Calculated minimum optical phonon frequency, Fermi velocity, volume per atom and density of crystals of two elements

For 9 crystals of two elements, VASP 6.6.1 calculations at the rev-vdW-DF2 level give the minimum optical phonon frequency, Fermi velocity, volume per atom and density shown below.

| crystal | min. optical phonon at Γ (cm⁻¹) | mean Fermi velocity (×10⁵ m/s) | volume per atom (Å³) | density (g/cm³) |
|---|---|---|---|---|
| LiAl3 (Cu3Au type) | 204.1 | 12.00 | 16.271 | 2.2 |
| PdSn2 (I4/mmm) | 58.7 | 8.29 | 21.971 | 8.7 |
| CoTe2 (CdI2 type) | 109.9 | 5.78 | 22.427 | 7.8 |
| TiGe3 (I4/mmm) | 43.8 | 4.68 | 17.301 | 6.4 |
| VS2 (CdI2 type) | 249.0 | 3.16 | 16.666 | 3.8 |
| Hf2Pd (antifluorite) | 134.0 | 3.06 | 21.786 | 11.8 |
| CuBr2 (CdI2 type) | 48.0 | 1.77 | 23.225 | 5.3 |
| CuCl2 (C2/m) | 91.5 | 1.69 | 21.433 | 3.5 |
| CoO2 (CdI2 type) | 459.4 | 1.63 | 9.505 | 5.3 |

Fermi velocity and minimum optical phonon frequency are not clearly related in these data. Of all entries, LiAl3 has the highest Fermi velocity (12.00 ×10⁵ m/s) and CoO2 the lowest (1.63 ×10⁵ m/s).